Computed Young's modulus and transverse speed of sound of selected crystals that contain phosphorus

We report calculated Young's modulus and transverse speed of sound for 20 crystals that contain phosphorus. Calculations used SevenNet-l3i5 in SevenNet. Unlike the other columns, the mean atomic mass follows from the chemical formula rather than from calculation.

```
crystal             mean atomic mass (u)  Young's modulus (GPa)  transverse speed of sound (km/s)
W3P2N (P-62c)                      104.6                 370.97                               3.2
Ta2NbP3 (P-62m)                     91.3                 304.46                               3.6
TaNbP2 (Cm)                         84.0                 252.66                               3.4
Sc2AsPO8 (I-4m2)                    27.0                 178.00                               4.2
MoP2 (C2/m)                         52.6                 163.39                               3.2
Ru2SiP (Pmc2_1)                     65.3                 159.24                               2.8
Y2AsPO8 (I-4m2)                     34.3                 139.60                               3.5
ZrNiP (P-62m)                       60.3                 129.20                               2.6
Y2VPO8 (I-4m2)                      32.3                 129.11                               3.4
Al2Ga5InP8 (I-4)                    47.8                  98.52                               3.2
AlIn4P5 (R3m)                       64.1                  93.52                               3.0
Al2GaIn2P5 (R3m)                    50.8                  91.06                               3.1
Al3As2P (Imm2)                      43.6                  88.19                               3.2
InP (rock salt)                     72.9                  70.66                               2.1
Ga2In4As5P (Cm)                     83.7                  67.09                               2.3
In6As4PN (Pmm2)                     86.1                  63.55                               2.1
Si2P2O (Cmc2_1)                     26.8                  62.28                               3.3
Cd4Si3GeAs4P4 (P1)                  64.4                  60.81                               2.2
SrAlP (P4/nmm)                      48.5                  53.26                               2.6
AlIn3Bi2P2 (R3m)                   106.4                  32.22                               1.4
```

The transverse speed of sound of Sc2AsPO8, 4.2 km/s, is the maximum of the set. The minimum, 1.4 km/s, belongs to AlIn3Bi2P2. In most cases the Young's modulus is higher where the transverse speed of sound is higher. Compared with ZrNiP, Si2P2O has a higher transverse speed of sound (3.3 km/s against 2.6 km/s), while its Young's modulus is lower (62.28 GPa against 129.20 GPa).